### Crystals of two elements and their calculated formation energy and net spin moment per atom

The following table holds calculated values. It gives the formation energy and net spin moment per atom for 12 crystals of two elements. The calculations used PBEsol in VASP 6.6.1.

| crystal | structure | formation energy (eV/atom) | net moment per atom (μB) |
|---|---|---|---|
| CaSm | P4/mmm | 0.08 | 3.382 |
| Fe3Co2 | Fmmm | 0.04 | 2.112 |
| GdPt5 | P6/mmm | -0.68 | 1.155 |
| CoPd | CsCl type | 0.21 | 1.110 |
| Co5Re3 | Pmm2 | 0.07 | 0.601 |
| CrPt5 | Cmmm | -0.17 | 0.408 |
| Ti3Ag5 | Amm2 | 0.08 | 0.284 |
| CoSi | Pmmn | -0.53 | 0.185 |
| Mn5O8 | C2/m | -1.74 | 0.077 |
| VN | zinc blende | -0.99 | 0.067 |
| TiAl5 | R32 | -0.20 | 0.052 |
| FeCu3 | P4/mmm | 0.21 | 0.000 |

Sorting these crystals by net spin moment per atom gives no clear pattern in the formation energy.